# Density, volume per atom and formation energy computed for a set of crystals that contain indium

Using PBE in VASP, we computed the density, volume per atom and formation energy of 6 crystals that contain indium. The table summarizes these results. The calculations do not produce the mean atomic mass. We obtain it from the formula of each crystal.

| crystal | structure | mean atomic mass (u) | density (g/cm³) | volume per atom (Å³) | formation energy (eV/atom) |
|---|---|---|---|---|---|
| InB7As3P5 | Cm | 36 | 4.197 | 14.1 | -0.07 |
| Al2GaInAsP3 | Cm | 51 | 3.697 | 22.8 | -0.43 |
| In2Ag3Au3Sn | P3m1 | 140 | 9.992 | 23.3 | -0.04 |
| In8As7P | R3 | 92 | 5.739 | 26.7 | -0.13 |
| Ga3In2Sb2As3 | Imm2 | 91 | 5.273 | 28.6 | -0.20 |
| In8SbAs6P | Cm | 95 | 5.255 | 30.0 | -0.21 |

The formation energy spans from -0.43 eV/atom for Al2GaInAsP3 to -0.04 eV/atom for In2Ag3Au3Sn. A higher formation energy usually goes with a higher density in this set. InB7As3P5 and Ga3In2Sb2As3 run against this trend. InB7As3P5 has the higher formation energy (-0.07 eV/atom against -0.20 eV/atom). Yet its density is lower (4.197 g/cm³ against 5.273 g/cm³).